**Computed work function and surface energy for films with (110) faces**

Take 7 films with (110) faces. Their work function and surface energy, as listed below, were obtained from PBE calculations in the unnamed plane-wave code.

\begin{tabular}{lrrrr}
\hline
crystal & crystal structure & film & work function (eV) & surface energy (J/m²) \\
\hline
FeCo3B2(110) & Fmm2 & 3.6 Å & 4.4 & 2.480 \\
NbP(110) & I4\_1md & 10.6 Å & 3.8 & 2.174 \\
Fe2CoPd(110) & P4/mmm & 7.8 Å & 4.6 & 1.994 \\
TiTaC2(110) & P4/mmm & 8.8 Å & 3.8 & 1.506 \\
CoCuAuPt(110) & Pmm2 & 8.9 Å & 5.1 & 1.265 \\
BaSrPt2Sb6(110) & Amm2 & 8.0 Å & 3.7 & 0.298 \\
Tl2WCl6(110) & Fm-3m & 14.2 Å & 4.6 & 0.054 \\
\hline
\end{tabular}

The surface energy and the work function do not track each other here. Knowing one tells you little about the other.